# Effective electron mass and band gap for a set of crystals of space group F-43m

Calculations with mBJ in VASP gave the effective electron mass and band gap of 8 crystals of space group F-43m, which are collected in this table. Before these calculations, all structures had been relaxed with PBE. The mean atomic mass was taken from the formula and was not calculated.

```
crystal,electron mass (mₑ),band gap (eV),mean atomic mass (u)
KNaNbSbO6,0.3,3.09,37.3
MgZnGa4O8,0.4,4.62,35.5
ZnAl4CdO8,0.4,4.91,29.6
BaSrTiSnO6,0.5,3.34,48.8
K2MgSnO4,0.6,4.29,35.7
K2MgPbO4,0.6,3.14,46.7
SiCO4,0.6,7.64,17.3
RbClO4,1.1,8.96,30.8
```

The calculated band gap was largest for RbClO4 (8.96 eV) and smallest for KNaNbSbO6 (3.09 eV). Where the band gap was larger, the mean atomic mass was usually lower. The tendency did not hold for BaSrTiSnO6 and KNaNbSbO6. BaSrTiSnO6 had a band gap of 3.34 eV and a mean atomic mass of 48.8 u, while KNaNbSbO6 had 3.09 eV and 37.3 u, so the larger band gap came with the higher mean atomic mass. The 3 crystals that contain potassium had a mean band gap of 3.51 eV, the others one of 5.89 eV.